# A comparison of point defects in crystals that contain germanium by maximum shift of a host atom, outward shift of the neighbours and gap between filled and empty levels

This table contains 12 point defects in crystals that contain germanium together with their maximum shift of a host atom, outward shift of the neighbours and gap between filled and empty levels. None of the values were taken from elsewhere, since I calculated all of them with LDA in the unnamed plane-wave code.

| crystal | crystal structure | defect | max. shift of a host atom (Å) | mean outward shift of neighbours (Å) | gap between filled and empty levels (eV) |
|---|---|---|---|---|---|
| Si5GeN8 | I-4 | Si vacancy (site 1 of 2), cell of 27 atoms | 0.2 | 0.2 | 0.00 |
| Si7Ge8Sn | F-43m | Sn-on-Ge antisite (next to 3 Si and 1 Sn), cell of 32 atoms | 0.1 | 0.1 | 0.17 |
| GeSnSeS3 | C2/m | S vacancy (next to 2 Ge and 1 Sn), cell of 23 atoms | 0.7 | 0.1 | 0.28 |
| Si2Ge | Cm | Ge-on-Si antisite (site 2 of 8), cell of 24 atoms | 0.0 | 0.0 | 0.36 |
| Si3Ge3N8 | Imm2 | N vacancy (site 2 of 4), cell of 27 atoms | 0.1 | 0.0 | 0.00 |
| SiGe3 | C2/m | Si-on-Ge antisite (site 1 of 3), cell of 32 atoms | 0.0 | 0.0 | 0.30 |
| ZnCu2GeSe4 | I-4 | Cu-on-Ge antisite, cell of 32 atoms | 0.1 | −0.1 | 0.00 |
| Tl4GeSnF12 | P-3m1 | F vacancy (next to 1 Sn), cell of 35 atoms | 0.4 | −0.1 | 0.26 |
| SiGe2SnO8 | C2/m | O vacancy (next to 2 Ge and 1 Sn), cell of 35 atoms | 0.5 | −0.1 | 2.51 |
| HfSi2GeSn2N8 | Pm | N vacancy (site 1 of 8), cell of 27 atoms | 0.3 | −0.2 | 0.00 |
| Ba3GeO5 | I4/mcm | O vacancy (next to 1 Ge), cell of 35 atoms | 0.3 | −0.3 | 3.15 |
| SiGe9 | R3m | Ge vacancy (site 1 of 9), cell of 29 atoms | 0.5 | −0.4 | 0.00 |

As far as this table shows, the gap between filled and empty levels does not follow the outward shift of the neighbours in any obvious way.